For 6 titanium-doped crystals, I calculated the distance to the site's neighbours, density of states near the Fermi level and maximum atomic spin moment with r2SCAN, using the unnamed plane-wave code. The values are collected below.

| crystal | crystal structure | defect | mean distance to neighbours (Å) | DOS within 0.4 eV of the Fermi level (states/eV per atom) | max. spin moment of an atom (μB) |
|---|---|---|---|---|---|
| NaBi | P4/mmm | Ti-doped, cell of 32 atoms | 3.3054 | 0.34 | 1.514 |
| Co3W | P6_3/mmc | Ti-doped, cell of 24 atoms | 2.5395 | 0.58 | 0.698 |
| MnNi3 | Cu3Au type | Ti-doped, cell of 32 atoms | 2.5160 | 0.61 | 3.658 |
| MnGaCo2 | Heusler | Ti-doped, cell of 32 atoms | 2.4730 | 0.61 | 3.020 |
| InAgS2 | P3m1 | Ti-doped, cell of 36 atoms | 2.3609 | 0.18 | 0.488 |
| VO2 | P4_2/mnm | Ti-doped, cell of 24 atoms | 1.9549 | 0.39 | 1.149 |

Crystals with a higher density of states near the Fermi level tend to have a larger maximum atomic spin moment as well, although the trend is not strict. This does not hold for Ti-doped Co3W and Ti-doped NaBi. Although the density of states near the Fermi level of Ti-doped Co3W is higher (0.58 states/eV per atom compared with 0.34 states/eV per atom), its maximum atomic spin moment is smaller (0.698 μB compared with 1.514 μB).